This table covers 10 crystals that contain nitrogen. For each crystal it gives formation energy and volume per atom. The values come from TM calculations run in VASP.

```json
[
  {"crystal": "Ta2VN3 (R32)", "formation energy (eV/atom)": -1.2530, "volume per atom (Å³)": 10.12},
  {"crystal": "WMoN2 (P-6m2)", "formation energy (eV/atom)": -0.2869, "volume per atom (Å³)": 10.19},
  {"crystal": "TaMo2N3 (R32)", "formation energy (eV/atom)": -0.6909, "volume per atom (Å³)": 10.34},
  {"crystal": "Ta2WMoN4 (Pmm2)", "formation energy (eV/atom)": -0.7557, "volume per atom (Å³)": 10.47},
  {"crystal": "TaNbN2 (Pmma)", "formation energy (eV/atom)": -1.2279, "volume per atom (Å³)": 10.60},
  {"crystal": "ZrTaN2 (Pmma)", "formation energy (eV/atom)": -1.4593, "volume per atom (Å³)": 11.23},
  {"crystal": "YTaN2 (P6_3/mmc)", "formation energy (eV/atom)": -1.5646, "volume per atom (Å³)": 12.02},
  {"crystal": "NbAuN2 (R-3m)", "formation energy (eV/atom)": -0.3398, "volume per atom (Å³)": 13.24},
  {"crystal": "Hf4CN (Cmmm)", "formation energy (eV/atom)": -1.0372, "volume per atom (Å³)": 15.59},
  {"crystal": "InN (zinc blende)", "formation energy (eV/atom)": 0.0239, "volume per atom (Å³)": 15.68}
]
```

No clear tendency links the formation energy to the volume per atom in these data.